For 13 crystals of three elements, the Debye temperature and elastic constant C33 given in the table were obtained from LDA calculations performed with Quantum ESPRESSO.

```json
[
  {"crystal": "AlInO3", "structure": "P6_3/mmc", "elastic Debye temperature (K)": 609.05, "C33 (GPa)": 342.07},
  {"crystal": "ZrSiO4", "structure": "I4_1/amd", "elastic Debye temperature (K)": 715.79, "C33 (GPa)": 491.82},
  {"crystal": "AgBiF4", "structure": "R-3m", "elastic Debye temperature (K)": 249.93, "C33 (GPa)": 90.64},
  {"crystal": "Nb2CN", "structure": "P4/mmm", "elastic Debye temperature (K)": 736.33, "C33 (GPa)": 742.83},
  {"crystal": "KNbO3", "structure": "R3m", "elastic Debye temperature (K)": 515.05, "C33 (GPa)": 285.36},
  {"crystal": "Al2SbAs", "structure": "R3m", "elastic Debye temperature (K)": 328.06, "C33 (GPa)": 128.01},
  {"crystal": "Cd2TeSe", "structure": "P3m1", "elastic Debye temperature (K)": 167.39, "C33 (GPa)": 82.06},
  {"crystal": "ZrCdO3", "structure": "R-3", "elastic Debye temperature (K)": 390.64, "C33 (GPa)": 182.24},
  {"crystal": "BeHgS2", "structure": "R3m", "elastic Debye temperature (K)": 279.53, "C33 (GPa)": 183.01},
  {"crystal": "Ca2PBr", "structure": "R-3m", "elastic Debye temperature (K)": 327.81, "C33 (GPa)": 63.52},
  {"crystal": "HfTi2C3", "structure": "I4/mmm", "elastic Debye temperature (K)": 728.47, "C33 (GPa)": 581.33},
  {"crystal": "AlIn2As3", "structure": "P-3m1", "elastic Debye temperature (K)": 259.39, "C33 (GPa)": 105.25},
  {"crystal": "Al3P2N", "structure": "P3m1", "elastic Debye temperature (K)": 568.77, "C33 (GPa)": 241.94}
]
```

Of all entries, Nb2CN shows the highest Debye temperature, 736.33 K, and Cd2TeSe the lowest, 167.39 K. A higher elastic constant C33 is mostly found in crystals whose Debye temperature is also higher. This trend does not hold for every pair, however. Of Al2SbAs and BeHgS2, Al2SbAs has the higher Debye temperature (328.06 K against 279.53 K), yet its elastic constant C33 (128.01 GPa) is lower than that of BeHgS2 (183.01 GPa).